Crystals that contain strontium and their shear modulus and Poisson's ratio

The table lists the shear modulus and Poisson's ratio of 11 crystals that contain strontium. We calculate all values with SevenNet-l3i5 in SevenNet 0.13.0.

```
crystal                    shear modulus (GPa)  Poisson's ratio
SrCa2Sb2 (P-3m1)                         11.40           0.3453
Sr2CaRu3O9 (P4/mmm)                      52.50           0.3450
BaSr2Ru3O9 (Cmmm)                        61.64           0.3334
CsSrFe4As4 (C2/m)                        24.87           0.3273
Sr2NbRuO6 (P4/mmm)                       67.11           0.3211
Ba2SrNb3O9 (P4/mmm)                      74.35           0.3067
Sr3LiSbO6 (R-3c)                         45.76           0.2789
SrZrO3 (cubic perovskite)                85.94           0.2649
Ba2SrZr3O9 (P4/mmm)                      86.48           0.2583
SrTiO3 (cubic perovskite)                99.72           0.2491
Ba2SrHf3O9 (P-3m1)                       97.06           0.2475
```

The shear modulus ranges from 11.40 GPa for SrCa2Sb2 up to 99.72 GPa for SrTiO3. The shear modulus and the Poisson's ratio mostly move in opposite directions: a higher shear modulus usually comes with a lower Poisson's ratio. The trend breaks for Sr2CaRu3O9 and CsSrFe4As4. Although the shear modulus of Sr2CaRu3O9 is higher (52.50 GPa, compared with 24.87 GPa for CsSrFe4As4), the Poisson's ratio of Sr2CaRu3O9 is higher (0.3450, compared with 0.3273). We find a further exception in BaSr2Ru3O9 and Sr3LiSbO6. Although BaSr2Ru3O9 has the higher shear modulus (61.64 GPa for BaSr2Ru3O9, 45.76 GPa for Sr3LiSbO6), its Poisson's ratio of 0.3334 is higher than the 0.2789 of Sr3LiSbO6.